We look at 9 crystals that contain iodine. The table gives their density and effective electron mass. The values were calculated in VASP with LDA. A calculation like this does not show that a crystal can be made. Some of these crystals exist only on paper.

```
crystal	density (g/cm³)	electron mass (mₑ)
MgCdPI (P3m1)	4.2	0.067
Cs2MgAsI (Ima2)	4.1	0.209
SnH5CI2BrN2 (Pm)	3.7	0.273
MgSn2I3Br3 (P-31m)	5.0	0.291
K4IBrCl2 (P2/c)	2.8	0.365
CsCdI2Br (C2)	5.4	0.368
CsCdI2Br (Fmmm)	5.4	0.389
AsPI6 (R3)	5.4	0.396
Cs4GeSnPb2I12 (Pm)	5.5	0.495
```

As a rule, the effective electron mass is larger in the crystals whose density is higher. The rule is not strict. MgCdPI has a higher density than K4IBrCl2 (4.2 g/cm³ against 2.8 g/cm³). Yet its effective electron mass is smaller: 0.067 mₑ against 0.365 mₑ. The mean effective electron mass is 0.189 mₑ for the 3 crystals that contain magnesium. For the others it is 0.381 mₑ. The effective electron mass ranges from 0.067 mₑ for MgCdPI to 0.495 mₑ for Cs4GeSnPb2I12.